Films that contain magnesium: mean nearest-neighbour distance, minimum direct gap and surface energy

The following table gives calculated values of mean nearest-neighbour distance, minimum direct gap and surface energy for 11 films that contain magnesium. All calculations used r2SCAN+D3(BJ) and were run in the unnamed code.

| crystal | crystal structure | film | mean nearest-neighbour distance (Å) | minimum direct gap (eV) | surface energy (J/m²) |
|---|---|---|---|---|---|
| Mg2V2O7(110) | C2/m | 15.1 Å | 1.763 | 3.096 | 0.84 |
| MgGeN2(11-20) | P3m1 | 4.9 Å | 1.841 | 1.222 | 1.65 |
| MgTiO3(11-20) | R3c | 5.1 Å | 1.852 | 3.774 | 1.66 |
| MgMoN2(11-20) | P6_3/mmc | 7.2 Å | 2.002 | 0.231 | 3.80 |
| MgZnO2(010) | C2/m | 7.5 Å | 2.030 | 1.415 | 2.38 |
| Mg3N2(11-20) | R-3c | 8.1 Å | 2.031 | 0.751 | 1.97 |
| MgZn2N2(10-11) | P-3m1 | 7.7 Å | 2.063 | 0.778 | 1.43 |
| Mg2SnS3(10-10) | P-3m1 | 6.6 Å | 2.427 | 2.659 | 0.67 |
| MgZn2Te3(100) | Imm2 | 10.9 Å | 2.629 | 2.537 | 0.45 |
| MgZnHgTe3(100) | Imm2 | 11.2 Å | 2.695 | 1.566 | 0.38 |
| MgHgTe2(110) | I-42d | 13.7 Å | 2.763 | 1.698 | 0.36 |

A larger mean nearest-neighbour distance mostly goes with a lower surface energy in this table. An exception: MgZnO2(010) has a larger mean nearest-neighbour distance than Mg2V2O7(110) (2.030 Å and 1.763 Å), but the surface energy of MgZnO2(010), 2.38 J/m², is higher than that of Mg2V2O7(110), 0.84 J/m².

The 3 crystals that contain tellurium have a mean surface energy of 0.40 J/m². The others have a mean of 1.80 J/m². The highest surface energy in the table belongs to MgMoN2(11-20), with 3.80 J/m². The lowest belongs to MgHgTe2(110), with 0.36 J/m². MgMoN2(11-20) and MgZnO2(010) have nearly the same mean nearest-neighbour distance, 2.002 Å and 2.030 Å, but clearly different surface energies: 3.80 J/m² and 2.38 J/m².